The volume per atom and effective electron mass in the following table were computed in SIESTA 5.4.2 with LDA, for 9 crystals that contain lithium.

```
crystal             volume per atom (Å³)  electron mass (mₑ)
Na7LiS4 (P-43m)                   21.168                0.29
Na2Li2SeS (R3m)                   20.051                0.30
NaLi5P2 (P3m1)                    15.426                0.33
KLiS (P4/nmm)                     20.085                0.33
Li2CuBr2Cl (P3m1)                 17.523                0.34
NaLiBi2O6 (R3)                    12.441                0.47
LiMgBO3 (C2/c)                     8.656                0.54
LiF (rock salt)                    7.561                0.81
Sr2LiAuO4 (P4/mmm)                13.223                1.13
```

There is a general tendency for the effective electron mass to fall as the volume per atom rises, though not in every case. This does not hold for Sr2LiAuO4 and LiMgBO3. Although Sr2LiAuO4 has a larger volume per atom, 13.223 Å³ against 8.656 Å³, its effective electron mass of 1.13 mₑ is larger than the 0.54 mₑ of LiMgBO3. The volume per atom ranges from 7.561 Å³ for LiF to 21.168 Å³ for Na7LiS4.